The table lists the electron affinity, minimum direct gap and ionisation energy of 9 films with (100) faces. All values were calculated with HSE06@PBE in GPAW 26.7.0. Before these calculations, all structures had been relaxed with PBEsol.

```
crystal         crystal structure    film  electron affinity (eV)  minimum direct gap (eV)  ionisation energy (eV)
MgTa2O6(100)             P4_2/mnm   4.7 Å                     4.0                     5.40                   9.312
Si2CN4(100)                  Aea2  13.8 Å                     2.3                     5.17                   7.470
MgZnO2(100)                Pmn2_1   4.9 Å                     3.2                     4.00                   7.129
LiGaS2(100)                Pmn2_1  13.3 Å                     3.4                     3.47                   6.782
PbCl2(100)                   Pnma  15.1 Å                     2.6                     3.93                   6.432
InAlN2(100)                Pmn2_1   4.9 Å                     4.2                     1.86                   6.011
Bi2Se3(100)                  Pnma   5.8 Å                     4.3                     1.72                   5.752
Sr2MgB2S6(100)               C2/m   9.7 Å                     2.4                     2.71                   5.113
AlGaInSb3(100)               Imm2   8.9 Å                     3.7                     1.17                   4.868
```

Crystals with a higher ionisation energy mostly have a larger minimum direct gap as well. There are exceptions. LiGaS2(100) is an exception. Its ionisation energy is higher than that of PbCl2(100) (6.782 eV against 6.432 eV). Yet its minimum direct gap is smaller: 3.47 eV against 3.93 eV. The largest minimum direct gap belongs to MgTa2O6(100) (5.40 eV). The smallest minimum direct gap belongs to AlGaInSb3(100) (1.17 eV).